# Mean nearest-neighbour distance and density of crystals that contain carbon

We have now calculated the mean nearest-neighbour distance and density for 17 crystals that contain carbon, using PBEsol in Quantum ESPRESSO 7.5, and the results are collected in the table. We did not calculate the mean atomic mass. It is simply worked out from the formula.

```json
[
  {"crystal": "Ta4BC", "structure": "I422", "mean nearest-neighbour distance (Å)": 2.43, "density (g/cm³)": 15.89, "mean atomic mass (u)": 124},
  {"crystal": "Ta4NbCr3C4", "structure": "Pm", "mean nearest-neighbour distance (Å)": 2.05, "density (g/cm³)": 11.64, "mean atomic mass (u)": 85},
  {"crystal": "HfTiCN", "structure": "Pm", "mean nearest-neighbour distance (Å)": 2.17, "density (g/cm³)": 9.70, "mean atomic mass (u)": 63},
  {"crystal": "Hf3Ti2Nb2C7", "structure": "Imm2", "mean nearest-neighbour distance (Å)": 2.21, "density (g/cm³)": 9.53, "mean atomic mass (u)": 64},
  {"crystal": "Ga2InHg3C3", "structure": "P-62m", "mean nearest-neighbour distance (Å)": 2.14, "density (g/cm³)": 9.46, "mean atomic mass (u)": 99},
  {"crystal": "Si2Pb9C5", "structure": "Pm", "mean nearest-neighbour distance (Å)": 2.23, "density (g/cm³)": 9.39, "mean atomic mass (u)": 124},
  {"crystal": "Zr3Ta2C5", "structure": "P-6m2", "mean nearest-neighbour distance (Å)": 2.29, "density (g/cm³)": 9.33, "mean atomic mass (u)": 70},
  {"crystal": "W2Si3C5", "structure": "I-4m2", "mean nearest-neighbour distance (Å)": 1.92, "density (g/cm³)": 7.50, "mean atomic mass (u)": 51},
  {"crystal": "Si3Pb2C5", "structure": "R3m", "mean nearest-neighbour distance (Å)": 1.97, "density (g/cm³)": 7.03, "mean atomic mass (u)": 56},
  {"crystal": "TiNbC2", "structure": "P2/m", "mean nearest-neighbour distance (Å)": 2.16, "density (g/cm³)": 6.53, "mean atomic mass (u)": 41},
  {"crystal": "Zr6AlSiC4", "structure": "P-6m2", "mean nearest-neighbour distance (Å)": 2.38, "density (g/cm³)": 5.92, "mean atomic mass (u)": 54},
  {"crystal": "FeCoC4", "structure": "R-3m", "mean nearest-neighbour distance (Å)": 1.96, "density (g/cm³)": 5.87, "mean atomic mass (u)": 27},
  {"crystal": "MoSiC2", "structure": "P-4m2", "mean nearest-neighbour distance (Å)": 1.93, "density (g/cm³)": 5.30, "mean atomic mass (u)": 37},
  {"crystal": "Y2C3", "structure": "I-43d", "mean nearest-neighbour distance (Å)": 1.80, "density (g/cm³)": 5.26, "mean atomic mass (u)": 43},
  {"crystal": "NbSi3Ge2C2", "structure": "P3m1", "mean nearest-neighbour distance (Å)": 2.13, "density (g/cm³)": 5.03, "mean atomic mass (u)": 43},
  {"crystal": "Ti4Al2CO", "structure": "P-3m1", "mean nearest-neighbour distance (Å)": 2.26, "density (g/cm³)": 4.32, "mean atomic mass (u)": 34},
  {"crystal": "ScAlCO", "structure": "R-3m", "mean nearest-neighbour distance (Å)": 1.99, "density (g/cm³)": 3.61, "mean atomic mass (u)": 25}
]
```

Where the mean atomic mass is higher, the density is usually higher too. Compare Si2Pb9C5 with HfTiCN. The mean atomic mass is higher for Si2Pb9C5 (124 u against 63 u), but the density of Si2Pb9C5 is lower (9.39 g/cm³ against 9.70 g/cm³). Although the atoms of Si2Pb9C5 are heavier than those of HfTiCN, Si2Pb9C5 is less dense. Each atom in Si2Pb9C5 occupies 21.90 Å³, compared with 10.80 Å³ in HfTiCN, and that larger volume accounts for the difference. Averaged over the 3 crystals that contain tantalum, the density is 12.29 g/cm³. The other crystals average 6.75 g/cm³. At the top end of the density column is Ta4BC (15.89 g/cm³), and at the bottom end is ScAlCO (3.61 g/cm³).